### Tabulated volume per atom, formation energy and density for crystals that contain copper

The following table gives the calculated volume per atom, formation energy and density of 8 crystals that contain copper. The calculations were carried out with LDA in Quantum ESPRESSO.

```
crystal,volume per atom (Å³),formation energy (eV/atom),density (g/cm³)
Sr2CuBrO2 (R-3m),20.840,-2.351,4.7
InCuO (Cmme),16.051,-0.573,6.7
Al3Cu2Pt (P4/mmm),13.088,-0.461,8.5
RbGaCuP2 (P-4m2),22.927,-0.199,4.1
TiInCu2 (Heusler),14.117,-0.174,8.5
Fe2CoCu (Pmmm),10.474,0.106,9.3
InCoCu (P3m1),13.077,0.137,10.0
AlCuWMo (F-43m),14.084,0.173,10.9
```

Among the crystals listed, AlCuWMo has the highest formation energy, at 0.173 eV/atom, whereas the lowest formation energy, -2.351 eV/atom, belongs to Sr2CuBrO2. A tendency is seen for the formation energy to increase with the density: crystals with a higher density mostly show a higher formation energy. An exception is provided by InCuO and RbGaCuP2. The density is higher for InCuO, at 6.7 g/cm³ compared with 4.1 g/cm³, yet the formation energy of InCuO is lower, at -0.573 eV/atom compared with -0.199 eV/atom.